For 6 films with (0001) faces, density of states near the Fermi level, mean nearest-neighbour distance, surface energy and maximum atomic spin moment were calculated with PBEsol in VASP 6.6.1. The table sums up what came out.

| crystal | crystal structure | film | DOS within 0.2 eV of the Fermi level (states/eV per atom) | mean nearest-neighbour distance (Å) | surface energy (J/m²) | max. spin moment of an atom (μB) |
|---|---|---|---|---|---|---|
| Co3Mo(0001) | P6_3/mmc | 4.0 Å | 1.280 | 2.3727 | 2.9 | 0.791 |
| TiOF(0001) | R-3m | 17.3 Å | 0.718 | 2.0872 | 0.2 | 0.937 |
| Co(0001) | hcp | 13.9 Å | 0.865 | 2.4046 | 2.5 | 1.671 |
| Pr(0001) | hcp | 5.6 Å | 6.238 | 3.1062 | 1.0 | 2.036 |
| GaFe3(0001) | P6_3/mmc | 4.1 Å | 1.201 | 2.4139 | 2.1 | 2.440 |
| Fe3Ni2(0001) | R-3m | 4.0 Å | 1.150 | 2.3079 | 2.6 | 2.721 |

Sorting by density of states near the Fermi level mostly sorts by mean nearest-neighbour distance as well: crystals with a higher density of states near the Fermi level generally show a larger mean nearest-neighbour distance. The trend breaks for Co3Mo(0001) and Co(0001). With 1.280 states/eV per atom against 0.865 states/eV per atom, the density of states near the Fermi level of Co3Mo(0001) is higher, while its mean nearest-neighbour distance of 2.3727 Å is smaller than the 2.4046 Å of Co(0001). Pr(0001) comes out on top for mean nearest-neighbour distance with 3.1062 Å, while TiOF(0001) sits at the bottom with 2.0872 Å.